Crystals of space group Imm2: density and formation energy

For 13 crystals of space group Imm2, the table gives density and formation energy. The values come from HSE06 calculations that I run in the unnamed code. The mean atomic mass is taken from the formula, not from the calculations.

| crystal | density (g/cm³) | mean atomic mass (u) | formation energy (eV/atom) |
|---|---|---|---|
| W4SiGe7 | 11.9 | 105.99 | 0.0110 |
| TiAu7Pt | 17.4 | 180.19 | −0.1262 |
| ZrAu7Pt | 17.4 | 185.01 | −0.2142 |
| TaPd3Rh5 | 13.1 | 112.75 | −0.3067 |
| ScAu7Pt | 17.1 | 179.87 | −0.3114 |
| Zr3Mn3Ir3SiGe2 | 11.3 | 99.04 | −0.3175 |
| Cd4HgTe4Se | 6.0 | 123.96 | −0.5484 |
| HfTaVC3 | 11.5 | 74.40 | −0.7064 |
| Zn4BeTe2Se3 | 5.3 | 76.26 | −0.7273 |
| HfTaNbC3 | 11.8 | 81.40 | −0.8526 |
| ZrTiNbN3 | 7.2 | 45.67 | −1.5547 |
| CaHf2PbO6 | 8.7 | 70.03 | −2.9929 |
| SrHf2PbO6 | 9.0 | 74.78 | −3.0083 |

The mean density is 17.3 g/cm³ among the crystals that contain gold (there are 3) and 9.6 g/cm³ among the others. I see a tendency for the formation energy to be higher in crystals whose density is higher. Against this tendency, SrHf2PbO6 has a higher density than Zn4BeTe2Se3 (9.0 g/cm³ against 5.3 g/cm³) and yet a lower formation energy (−3.0083 eV/atom against −0.7273 eV/atom).